These are my PBEsol results from GPAW for 9 films that contain bismuth, listing the electron affinity, mean nearest-neighbour distance, surface energy and minimum direct gap of each.

| crystal | crystal structure | film | electron affinity (eV) | mean nearest-neighbour distance (Å) | surface energy (J/m²) | minimum direct gap (eV) |
|---|---|---|---|---|---|---|
| Al3BiAs2(100) | I-4m2 | 4.2 Å | 3.64 | 2.46 | 0.55 | 1.09 |
| NaBiS2(11-20) | R-3m | 16.1 Å | 3.36 | 2.69 | 0.52 | 1.46 |
| Al2BiAs(11-20) | R3m | 8.5 Å | 4.11 | 2.53 | 0.49 | 1.05 |
| CdBiS2Cl(001) | Pnma | 12.5 Å | 4.14 | 2.56 | 0.46 | 0.99 |
| Ga2BiAs(11-20) | R3m | 8.5 Å | 3.91 | 2.53 | 0.43 | 0.64 |
| AlGaBi2(11-20) | P3m1 | 4.5 Å | 3.65 | 2.70 | 0.37 | 1.17 |
| In2BiP(11-20) | R3m | 4.4 Å | 3.55 | 2.59 | 0.32 | 1.49 |
| TlBiS2(11-20) | R-3m | 4.1 Å | 3.14 | 2.66 | 0.26 | 2.03 |
| AgBi2S3Br(010) | P2_1/m | 4.0 Å | 3.99 | 2.49 | 0.25 | 1.44 |

In general, the minimum direct gap goes down as the electron affinity goes up. Where the electron affinity is larger, the minimum direct gap tends to be smaller. I'd point to Al2BiAs(11-20) and Ga2BiAs(11-20) as one exception. The electron affinity is 4.11 eV for Al2BiAs(11-20) and 3.91 eV for Ga2BiAs(11-20), while the minimum direct gap is 1.05 eV for Al2BiAs(11-20) and 0.64 eV for Ga2BiAs(11-20), so the minimum direct gap of Al2BiAs(11-20) is larger despite its larger electron affinity. Another exception is AgBi2S3Br(010): its electron affinity is larger than that of Al3BiAs2(100) (3.99 eV against 3.64 eV), yet its minimum direct gap is larger (1.44 eV against 1.09 eV). Averaged over the 3 crystals that contain arsenic, the minimum direct gap is 0.93 eV. For the rest it is 1.43 eV.